Below are the mean nearest-neighbour distance and minimum direct gap of 10 crystals that contain carbon. All values come from TPSS calculations run in VASP.

| crystal | mean nearest-neighbour distance (Å) | minimum direct gap (eV) |
|---|---|---|
| SiC3 (P-4m2) | 1.6973 | 1.874 |
| SrCN2 (R-3m) | 1.5890 | 4.581 |
| HfSiC2 (R3m) | 1.9698 | 1.249 |
| SiCO4 (Imm2) | 1.4381 | 5.867 |
| Na2PtC2 (P-3m1) | 1.9749 | 0.393 |
| K2PtC2 (P-3m1) | 2.1277 | 1.019 |
| Hf2CN4 (P-3m1) | 1.7208 | 2.763 |
| SrC2 (I4/mmm) | 1.7634 | 2.610 |
| Cs2PtC2 (P-3m1) | 2.2494 | 1.324 |
| SiC (P6_3mc) | 1.8886 | 3.080 |

In general, the minimum direct gap is smaller where the mean nearest-neighbour distance is larger, with some exceptions. Against this trend, SiC has a larger mean nearest-neighbour distance than SiC3 (1.8886 Å and 1.6973 Å), but its minimum direct gap of 3.080 eV is larger than the 1.874 eV of SiC3. Averaged over the 3 crystals that contain platinum, the minimum direct gap is 0.912 eV, compared with 3.146 eV for all others. Ranked by minimum direct gap, SiCO4 stands at the top with 5.867 eV and Na2PtC2 at the bottom with 0.393 eV.